### Overview of lattice parameter a, minimum direct gap and formation energy in crystals of space group P3m1 that contain sulfur

This table collects calculated lattice parameter a, minimum direct gap and formation energy for 10 crystals of space group P3m1 that contain sulfur. The calculations used PBE+D3 and were carried out in GPAW.

| crystal | a (Å) | minimum direct gap (eV) | formation energy (eV/atom) |
|---|---|---|---|
| In4Se3S | 4.02 | 0.36 | −0.5594 |
| Ga4Te3S | 4.01 | 0.56 | −0.4139 |
| GaInSeS | 3.84 | 0.63 | −0.5959 |
| Zn2CdHgS4 | 3.96 | 0.79 | −0.6536 |
| Ga4Se3S | 3.76 | 0.85 | −0.6339 |
| Ca2CdHgS4 | 4.31 | 0.99 | −1.1942 |
| Ga2SeS | 3.72 | 1.07 | −0.6622 |
| Be2CdHgS4 | 3.73 | 1.19 | −0.6589 |
| SnSeS | 3.77 | 1.31 | −0.4194 |
| Al4Se3S | 3.71 | 2.12 | −0.7619 |

- Of the crystals in the table, Ca2CdHgS4 has the largest lattice parameter a, at 4.31 Å, and Al4Se3S has the smallest lattice parameter a, at 3.71 Å.
- The minimum direct gap mostly decreases as the lattice parameter a increases, with some exceptions.
- Compare Ca2CdHgS4 and GaInSeS: the lattice parameter a is 4.31 Å for Ca2CdHgS4 and 3.84 Å for GaInSeS, so Ca2CdHgS4 has the larger lattice parameter a. Its minimum direct gap is nevertheless larger, at 0.99 eV against 0.63 eV.
- A close match in lattice parameter a (3.72 Å for Ga2SeS, 3.71 Å for Al4Se3S) does not carry over to minimum direct gap, which is 1.07 eV for Ga2SeS and 2.12 eV for Al4Se3S.
- For Al4Se3S 3.71 Å, Ga4Se3S 3.76 Å, In4Se3S 4.02 Å, where only one element changes down a group, each step gives a larger value of lattice parameter a.

Whether each of these crystals can actually be made is not shown by such calculations, and some exist only on paper.